Calculated band gaps of crystals that contain indium

None of the numbers below were measured. The band gaps of these 8 crystals that contain indium were calculated with PBE in Quantum ESPRESSO. One property here is not a result of the calculations at all: the mean atomic mass follows from the formula alone.

| crystal | band gap (eV) | mean atomic mass (u) |
|---|---|---|
| In2PN (P3m1) | 0.0 | 68.66 |
| Al5InSb6 (P31m) | 0.8 | 81.69 |
| Hf2InAgO6 (P4/mmm) | 0.0 | 67.57 |
| Al7InN8 (Pm) | 2.5 | 25.98 |
| Al5InAs3P3 (Cm) | 1.2 | 47.28 |
| ZnIn2S4 (spinel) | 1.1 | 60.47 |
| In2Cu2O5 (P6_3/mmc) | 0.0 | 48.53 |
| InAuSe2 (P3m1) | 0.0 | 117.43 |

The mean atomic mass generally moves against the band gap. Crystals with a larger band gap mostly show a lower mean atomic mass, even if not all of them do. Al5InSb6 and In2Cu2O5 go against this trend. Al5InSb6 has the larger band gap (0.8 eV against 0.0 eV), yet its mean atomic mass is higher, at 81.69 u against 48.53 u. Split the table in two. The 3 crystals that contain aluminium average 1.5 eV in band gap, the others 0.2 eV.